## Table of formation energy and band gap for crystals of space group C2 that contain nitrogen

For 14 crystals of space group C2 that contain nitrogen, the table reports the formation energy and band gap as calculated with PBEsol in Quantum ESPRESSO 7.5. The mean atomic mass listed here derives from the formula and needs no calculation.

```
crystal	mean atomic mass (u)	formation energy (eV/atom)	band gap (eV)
Al4N3F3	21	-1.994	2.947
YSc4Al4GaN10	29	-1.485	0.971
AlIn4As3N2	74	-0.179	0.000
Ga5Sb3N2	74	-0.070	0.000
Ta2Zn3CdN6	63	-0.419	1.442
Ga3In2As3N2	69	-0.183	0.000
InAlN2	42	-0.565	0.979
YSc6GaN8	34	-1.786	0.241
Ga3In2As2N3	63	-0.184	0.000
Ga4N3F3	38	-1.201	1.338
Ti2Cr6CN3	38	-0.596	0.000
YSc2B3N6	25	-1.104	2.055
Cu2NCl	44	0.159	0.000
In4N3F3	56	-0.926	0.000
```

The formation energy and the mean atomic mass mostly rise together: a higher formation energy usually comes with a higher mean atomic mass. Against the trend, the mean atomic mass of Cu2NCl is lower than that of Ga3In2As3N2, 44 u against 69 u, although its formation energy is higher, 0.159 eV/atom against -0.183 eV/atom.